The table below lists density and volume per atom for 10 crystals of space group P3m1. All values were calculated at the PBE level with VASP 6.6.1. These calculations do not establish whether all of these crystals can be made. Some exist only on paper.

| crystal | density (g/cm³) | volume per atom (Å³) |
|---|---|---|
| AlCuIr | 11.264 | 13.89 |
| Mg2Co3HgO6 | 6.741 | 10.71 |
| BaCd2BiSb | 6.642 | 34.65 |
| Nb2CN | 6.418 | 13.70 |
| MgZn4Cd3O8 | 5.562 | 14.01 |
| Y3Sc2GaN6 | 5.510 | 12.82 |
| BaCaAl4Si2Pb2 | 4.782 | 26.25 |
| Li6AlIn5 | 4.534 | 19.61 |
| Si4GeSnC4 | 4.373 | 13.35 |
| Si2GeSn | 4.133 | 24.86 |

No clear dependence of the volume per atom on the density can be read from the table. For all crystals, the density is the mean atomic mass in u divided by the volume per atom in Å³, times 1.6605 to obtain g/cm³. The largest volume per atom in the table belongs to BaCd2BiSb (34.65 Å³), the smallest to Mg2Co3HgO6 (10.71 Å³). The density of Mg2Co3HgO6 (6.741 g/cm³) is close to that of BaCd2BiSb (6.642 g/cm³), while their volumes per atom differ markedly: 10.71 Å³ against 34.65 Å³.